### Computed mean nearest-neighbour distance and density for crystals that contain mercury

We report here the mean nearest-neighbour distance and density of 10 crystals that contain mercury, as calculated at the WC level in SIESTA 5.4.2. Unlike the other columns, the mean atomic mass is obtained from the formula rather than from the calculations.

```
crystal             mean nearest-neighbour distance (Å)  density (g/cm³)  mean atomic mass (u)
Ni4HgGe (P-6m2)                                   2.417             11.1                  84.7
LiGa3Hg3Bi (P4mm)                                 2.873             10.3                 128.4
HgGeO3 (R32)                                      2.010              9.0                  64.2
Hg5Se4S (I-4m2)                                   2.652              7.7                 135.1
ZnHgTeSe (P3m1)                                   2.565              6.8                 118.1
Cu2HgSiTe4 (I-42m)                                2.602              6.4                 108.3
Cd4HgTe4Se (R3m)                                  2.747              6.3                 124.0
Zn3Hg3SeS5 (P3m1)                                 2.428              6.2                  86.4
ZnCd2HgS4 (Pm)                                    2.422              5.5                  77.4
Mg2HgTe2Se (I-4m2)                                2.697              5.2                  97.2
```

At 2.873 Å, the mean nearest-neighbour distance of LiGa3Hg3Bi is the largest in the set. The smallest value, 2.010 Å, belongs to HgGeO3. The mean atomic mass and the mean nearest-neighbour distance broadly increase together across the table. Hg5Se4S and Cd4HgTe4Se depart from this pattern: with 135.1 u against 124.0 u, Hg5Se4S has the higher mean atomic mass, yet its mean nearest-neighbour distance of 2.652 Å is smaller than the 2.747 Å found for Cd4HgTe4Se. It should be borne in mind that some of these crystals are purely hypothetical, and calculations of this type do not reveal which of them can be made.